**Calculated band gaps for crystals of four elements**

What you see in the table are the band gaps of 7 crystals of four elements, calculated with PBE using CP2K. We took the structures as relaxed with PBEsol and did not relax them again. The column with the mean atomic mass needs no calculation at all. You can read it off the formula.

\begin{tabular}{lrrr}
\hline
crystal & structure & mean atomic mass (u) & band gap (eV) \\
\hline
Pb6TeSe2S3 & C2/m & 135.41 & 0.34 \\
YGa2Sb2N5 & I-4m2 & 54.19 & 0.00 \\
BaPd2SbP & P4mm & 100.58 & 0.00 \\
LiAg2PS4 & I-42m & 47.74 & 1.69 \\
Pd3Ru3Si2Ge & P-6 & 83.47 & 0.00 \\
HfSnPb2O6 & I4/m & 80.76 & 2.30 \\
Hf2NiPtGe2 & P-4m2 & 126.00 & 0.43 \\
\hline
\end{tabular}

Knowing the band gap of a crystal here doesn't let you guess its mean atomic mass. There is no clear pattern between them.